The table lists the formation energy and mean nearest-neighbour distance of 14 crystals of two elements. All values were calculated with PET-OMat-S in UPET.

| crystal | structure | formation energy (eV/atom) | mean nearest-neighbour distance (Å) |
|---|---|---|---|
| Ca2Pb | antifluorite | −0.5190 | 3.308 |
| Au3Sb | Pmm2 | 0.0398 | 2.962 |
| Al4Ag | I4/mmm | −0.0148 | 2.840 |
| NbIr | P4/mmm | −0.5115 | 2.817 |
| Ti3Ni | Cu3Au type | −0.0868 | 2.791 |
| CuMo3 | Cu3Au type | 0.1924 | 2.755 |
| AgRe | CsCl type | 1.2042 | 2.738 |
| IrRu4 | P-3m1 | −0.0083 | 2.656 |
| CaSi2 | R-3m | −0.3735 | 2.650 |
| HfCr2 | P6_3/mmc | −0.0968 | 2.630 |
| PtTe | wurtzite | −0.1127 | 2.613 |
| Si3As4 | I-43d | 0.1397 | 2.416 |
| FeSe4 | C2/m | −0.1213 | 2.364 |
| ZnN | zinc blende | 0.5553 | 1.982 |

No clear link between the mean nearest-neighbour distance and the formation energy appears in this table. The mean nearest-neighbour distance is almost equal for Ti3Ni (2.791 Å) and AgRe (2.738 Å). The formation energy is not. It is −0.0868 eV/atom for Ti3Ni and 1.2042 eV/atom for AgRe.